## Calculated mean nearest-neighbour distance and minimum direct gap of single layers

This table gives mean nearest-neighbour distance and minimum direct gap for 7 single layers. Calculations done in SIESTA at the PBEsol+D3(BJ) level.

| crystal | mean nearest-neighbour distance (Å) | minimum direct gap (eV) |
|---|---|---|
| BSb | 2.1499 | 0.40 |
| Zn2PCl | 2.3247 | 0.39 |
| Zn2PBr | 2.3516 | 0.62 |
| Zn2PI | 2.3944 | 1.46 |
| GaSe | 2.4524 | 2.41 |
| GaInTe2 | 2.6765 | 1.50 |
| Bi2Se3 | 2.8927 | 1.38 |

Largest value of minimum direct gap is for GaSe (2.41 eV). Smallest is for Zn2PCl (0.39 eV). Trend: larger mean nearest-neighbour distance, larger minimum direct gap. It holds for most rows, not all. Compare Bi2Se3 and GaSe. Bi2Se3 has the larger mean nearest-neighbour distance, 2.8927 Å against 2.4524 Å. But its minimum direct gap is smaller, 1.38 eV against 2.41 eV.